For 10 crystals that contain sulfur, band gap, maximum zone-centre phonon frequency without LO shift and volume per atom were calculated with PBEsol using VASP 6.6.1. The results are given below.

| crystal | structure | band gap (eV) | max. phonon at Γ, no LO shift (cm⁻¹) | volume per atom (Å³) |
|---|---|---|---|---|
| Ba2ZrS4 | I4/mmm | 0.5 | 366.7 | 27.23 |
| Hg4SeS3 | P3m1 | 0.0 | 278.1 | 26.37 |
| KPt2S3 | R-3m | 1.2 | 355.9 | 22.82 |
| AlCd2AgS4 | I-42m | 1.3 | 423.1 | 22.68 |
| ThS | rock salt | 0.0 | 292.5 | 22.62 |
| CdPbS2 | R-3m | 0.7 | 251.0 | 22.57 |
| AgGaS2 | R-3m | 0.8 | 402.3 | 19.96 |
| NaS3N | R-3c | 0.0 | 813.6 | 18.31 |
| Mg7ZnS8 | Cmmm | 1.8 | 355.9 | 17.18 |
| ZrSiS | P4/nmm | 0.0 | 363.4 | 16.60 |

In this table, band gap and maximum zone-centre phonon frequency without LO shift appear unrelated.